The volume per atom, Young's modulus, maximum zone-centre phonon frequency without LO shift and elastic constant C44 of selected crystals of space group I-4m2 that contain sulfur, as calculated

For 10 crystals of space group I-4m2 that contain sulfur, we report the volume per atom, Young's modulus, maximum zone-centre phonon frequency without LO shift and elastic constant C44 as obtained from calculations with PET-OMAD-S, run in UPET.

| crystal | volume per atom (Å³) | Young's modulus (GPa) | max. phonon at Γ, no LO shift (cm⁻¹) | C44 (GPa) |
|---|---|---|---|---|
| Be5SeS4 | 14.689 | 146.48 | 642.71 | 75 |
| Zn4BeS5 | 18.146 | 98.69 | 562.25 | 52 |
| Zn5Te2SeS2 | 23.152 | 72.86 | 296.02 | 38 |
| In2CuAsS2 | 23.105 | 61.78 | 298.20 | 30 |
| Cd4HgSeS4 | 25.494 | 42.49 | 278.53 | 23 |
| MgHg2SeS2 | 25.378 | 41.88 | 339.67 | 23 |
| Cd5Te2SeS2 | 28.962 | 40.87 | 257.66 | 21 |
| Cd3Te2S | 30.799 | 37.84 | 234.00 | 19 |
| Hg5Se2S3 | 26.680 | 37.60 | 254.80 | 21 |
| Hg5Se4S | 28.100 | 37.35 | 226.96 | 21 |

- Of all entries, Be5SeS4 has the highest Young's modulus, at 146.48 GPa, while Hg5Se4S has the lowest Young's modulus, at 37.35 GPa.
- In general, the Young's modulus follows the elastic constant C44: where the elastic constant C44 is higher, the Young's modulus is usually higher too.
- Set against Cd3Te2S, Hg5Se4S breaks the pattern: with 21 GPa its elastic constant C44 is higher than the 19 GPa of Cd3Te2S, but with 37.35 GPa its Young's modulus is lower than the 37.84 GPa of Cd3Te2S.
- Taken together, the 4 crystals in the table that contain mercury reach a mean Young's modulus of 39.83 GPa, while the others average 76.42 GPa.